## Crystals that contain niobium: mean nearest-neighbour distance and maximum zone-centre phonon frequency without LO shift

We calculated the mean nearest-neighbour distance and maximum zone-centre phonon frequency without LO shift for 13 crystals that contain niobium, using MACE-MPA-0 in MACE 0.3.16, and collected the results in the table that follows.

```
crystal      structure  mean nearest-neighbour distance (Å)  max. phonon at Γ, no LO shift (cm⁻¹)
Nb2AgRu         P4/mmm                                2.789                                   159
Ta3NbSe10         P4mm                                2.464                                   277
NbC        zinc blende                                2.095                                   368
TaNb5N6          P-6m2                                2.214                                   621
Zr2NbSnO8        P-4m2                                2.061                                   625
Zr3NbO8           Pmmm                                2.203                                   637
HfNb3C4           Pmmn                                2.256                                   638
NbV3C4          P4/mmm                                2.069                                   657
BaNbAsO6          P312                                1.987                                   708
NbGaO4          P2_1/c                                2.015                                   724
Ca2LaNbO6         Pmm2                                2.063                                   764
Na2TaNbO6       P4/mmm                                2.160                                   883
TaNbH2O6          C2/c                                1.502                                  2967
```

TaNbH2O6 comes out with the highest maximum zone-centre phonon frequency without LO shift in the table, 2967 cm⁻¹, while Nb2AgRu has the lowest, 159 cm⁻¹. If you sort by maximum zone-centre phonon frequency without LO shift, the mean nearest-neighbour distances tend to drop as you go, so a higher maximum zone-centre phonon frequency without LO shift mostly goes with a smaller mean nearest-neighbour distance.

An exception is HfNb3C4: its maximum zone-centre phonon frequency without LO shift is higher than that of NbC (638 cm⁻¹ against 368 cm⁻¹), yet its mean nearest-neighbour distance is larger (2.256 Å against 2.095 Å). Likewise, if you compare Na2TaNbO6 with Zr2NbSnO8, you find that the maximum zone-centre phonon frequency without LO shift of Na2TaNbO6 is higher, at 883 cm⁻¹ versus 625 cm⁻¹, but the mean nearest-neighbour distance of Na2TaNbO6 (2.160 Å) is larger than that of Zr2NbSnO8 (2.061 Å). If you split the table, the 4 crystals that contain tantalum come to a mean maximum zone-centre phonon frequency without LO shift of 1187 cm⁻¹, and the rest to 587 cm⁻¹.